### Degree of spin polarisation near the Fermi level and maximum atomic spin moment across a set of crystals of three elements

We take 9 crystals of three elements and compare their degree of spin polarisation near the Fermi level and maximum atomic spin moment, calculated with vdW-DF-cx using SIESTA 5.4.2. Structure relaxation was done first, with PBEsol, and the values here build on those structures. Unlike the other columns, the mean atomic mass is fixed by the formula rather than calculated.

```
crystal   structure  mean atomic mass (u)  degree of spin polarisation (%)  max. spin moment of an atom (μB)
SrTi3O6      P4/mmm                  32.7                               73                             1.602
Sr2CrO4      I4/mmm                  41.6                               90                             1.733
FeMoB         P-62m                  54.2                                4                             1.097
Fe2CoNi     Heusler                  57.3                               80                             2.668
CrMo2N     P6_3/mmc                  64.5                               13                             0.924
CoNiRu         Pmm2                  72.9                               27                             1.531
CoNiRu         P3m1                  72.9                               19                             1.210
Fe2NiRu2       I4mm                  74.5                               18                             2.552
Fe2NiPt2       I4mm                 112.1                               34                             2.808
```

As the maximum atomic spin moment goes up, the degree of spin polarisation near the Fermi level mostly goes up with it. Fe2NiPt2 breaks this: its maximum atomic spin moment is larger than that of Sr2CrO4, 2.808 μB against 1.733 μB, yet its degree of spin polarisation near the Fermi level is lower, 34 % against 90 %. The mean degree of spin polarisation near the Fermi level is 21 % for the 3 crystals that contain ruthenium and 49 % for all the others.